Results for point defects in crystals that contain silicon: change in volume per atom and maximum gap near the Fermi level

The values in this table come from r2SCAN calculations in VASP and cover the change in volume per atom and maximum gap near the Fermi level of 12 point defects in crystals that contain silicon.

| crystal | crystal structure | defect | change in volume (%) | max. gap near the Fermi level (eV) |
|---|---|---|---|---|
| Si3SnO8 | Cmmm | Ge-doped, cell of 24 atoms | 2.291 | 3.8 |
| Si5SnC6 | P31m | Al-doped, cell of 36 atoms | 0.874 | 2.8 |
| LaScSi2O7 | C2 | 4.76% N | 0.922 | 2.6 |
| SiC | P6_3mc | 2.78% N | -0.272 | 2.5 |
| Si6GeC5 | P31m | Sn-doped, cell of 36 atoms | 2.244 | 1.8 |
| Si7SnC8 | F-43m | In-doped, cell of 32 atoms | 2.747 | 1.7 |
| TiSi4C5 | R3m | Al-doped, cell of 40 atoms | 0.856 | 0.9 |
| Si9Ge | Cm | P-doped, cell of 30 atoms | -0.922 | 0.8 |
| Si | diamond | 3.12% Sb | 1.478 | 0.7 |
| SiGe | P-6m2 | In-doped, cell of 36 atoms | 1.613 | 0.4 |
| Mg2Si | antifluorite | Sn-doped, cell of 48 atoms | 1.286 | 0.4 |
| Si2Ge | C2/m | Bi-doped, cell of 24 atoms | 2.560 | 0.3 |

We find no clear link between the maximum gap near the Fermi level and the change in volume per atom in this set. Of all entries, In-doped Si7SnC8 reaches the largest change in volume per atom (2.747 %), while P-doped Si9Ge shows the smallest (-0.922 %).